**Crystals of space group P4/mmm: minimum direct gaps from calculation**

The table lists the calculated minimum direct gaps of 15 crystals of space group P4/mmm, obtained at the LDA level with VASP. The atomic positions and cells came from an earlier relaxation with PBEsol. The column of mean atomic masses derived from the formulas, not from the calculations.

\begin{tabular}{lrr}
\hline
crystal & minimum direct gap (eV) & mean atomic mass (u) \\
\hline
Sc2InN3 & 0.22 & 41.1 \\
TaAlGe2O6 & 1.23 & 44.9 \\
ZrTiPb2O6 & 1.56 & 64.9 \\
Ba3ZrSn2O9 & 1.88 & 59.0 \\
Ba2HfTiO6 & 1.91 & 59.7 \\
Ba2ZrTiO6 & 1.93 & 51.0 \\
BaCaTi2O6 & 2.03 & 36.9 \\
SrTi2GeO6 & 2.07 & 35.2 \\
HfSnPb2O6 & 2.42 & 80.8 \\
CaZr2PbO6 & 2.86 & 52.6 \\
Rb4HCl3 & 3.26 & 56.2 \\
BaCaZr2O6 & 3.43 & 45.6 \\
Ba3ZrHf2O9 & 3.43 & 66.9 \\
Mg3ZnO4 & 3.54 & 25.3 \\
Cs3I2Br & 3.68 & 122.1 \\
\hline
\end{tabular}

At one end of the range was Cs3I2Br, with a minimum direct gap of 3.68 eV. At the other was Sc2InN3, with 0.22 eV. Knowing the minimum direct gap of a crystal here said little about its mean atomic mass.